Maximum zone-centre phonon frequency without LO shift, minimum direct gap, minimum optical phonon frequency and volume per atom of crystals of space group I4/mmm

The following 6 crystals of space group I4/mmm are listed with their maximum zone-centre phonon frequency without LO shift, minimum direct gap, minimum optical phonon frequency and volume per atom, as calculated in VASP with PBEsol.

```
crystal    max. phonon at Γ, no LO shift (cm⁻¹)  minimum direct gap (eV)  min. optical phonon at Γ (cm⁻¹)  volume per atom (Å³)
MgSn2SeS2                                 264.9                    0.320                               31                  22.9
Sr2ZnP2                                   414.2                    0.889                               50                  28.7
Li5BrCl4                                  368.9                    5.907                               62                  17.0
Zr4HfO10                                  683.5                    3.422                               74                  10.8
K2ZnF4                                    423.1                    5.649                              100                  15.4
BaC2                                     1851.6                    2.120                              152                  22.2
```

The volume per atom of Sr2ZnP2, 28.7 Å³, is the largest in the table. That of Zr4HfO10, 10.8 Å³, is the smallest. The table shows a tendency toward a smaller volume per atom in crystals with a larger minimum direct gap. One exception: Li5BrCl4, with minimum direct gap 5.907 eV, has a volume per atom of 17.0 Å³, while Zr4HfO10, with minimum direct gap 3.422 eV, has 10.8 Å³. So Li5BrCl4 has the larger minimum direct gap but its volume per atom is larger.